Computed band gap and effective electron mass for a set of crystals of four elements

The band gap and effective electron mass in this table belong to 11 crystals of four elements and result from calculations with HSE06 in the unnamed code. The crystal structures were relaxed with PBEsol before these calculations. You do not need a calculation for the mean atomic mass, since the formula already gives it.

```json
[
  {"crystal": "Cd2Sn2Sb3P", "structure": "C2", "band gap (eV)": 0.3, "mean atomic mass (u)": 107.3, "electron mass (mₑ)": 0.029},
  {"crystal": "Tl2HgSiTe4", "structure": "I-42m", "band gap (eV)": 0.7, "mean atomic mass (u)": 143.5, "electron mass (mₑ)": 0.161},
  {"crystal": "TiMnRhGe", "structure": "F-43m", "band gap (eV)": 1.1, "mean atomic mass (u)": 69.6, "electron mass (mₑ)": 3.574},
  {"crystal": "Cd2Si2Sb3P", "structure": "C2", "band gap (eV)": 1.1, "mean atomic mass (u)": 84.7, "electron mass (mₑ)": 0.120},
  {"crystal": "Mg2CdHg3O6", "structure": "C2/m", "band gap (eV)": 2.9, "mean atomic mass (u)": 71.6, "electron mass (mₑ)": 0.448},
  {"crystal": "Sr4SnPbO8", "structure": "C2/m", "band gap (eV)": 3.4, "mean atomic mass (u)": 57.5, "electron mass (mₑ)": 0.507},
  {"crystal": "Sr4GeSnO8", "structure": "C2/m", "band gap (eV)": 4.5, "mean atomic mass (u)": 47.8, "electron mass (mₑ)": 0.375},
  {"crystal": "GdY3Sc4O12", "structure": "Pm", "band gap (eV)": 6.3, "mean atomic mass (u)": 39.8, "electron mass (mₑ)": 1.860},
  {"crystal": "Lu2MgHfO6", "structure": "R3", "band gap (eV)": 6.3, "mean atomic mass (u)": 64.9, "electron mass (mₑ)": 0.439},
  {"crystal": "MgSc2HfO6", "structure": "R3", "band gap (eV)": 6.4, "mean atomic mass (u)": 38.9, "electron mass (mₑ)": 1.828},
  {"crystal": "MgHfAl2O6", "structure": "R3", "band gap (eV)": 6.9, "mean atomic mass (u)": 35.3, "electron mass (mₑ)": 0.653}
]
```

The effective electron mass ranges from 0.029 mₑ for Cd2Sn2Sb3P up to 3.574 mₑ for TiMnRhGe. In general, a higher mean atomic mass goes with a smaller effective electron mass in this table.

The tendency breaks for TiMnRhGe and Sr4GeSnO8. With 69.6 u against 47.8 u, the mean atomic mass of TiMnRhGe is higher, yet its effective electron mass (3.574 mₑ) is larger than that of Sr4GeSnO8 (0.375 mₑ). The mean effective electron mass is 0.199 mₑ for the 3 crystals that contain cadmium and 1.175 mₑ for the rest.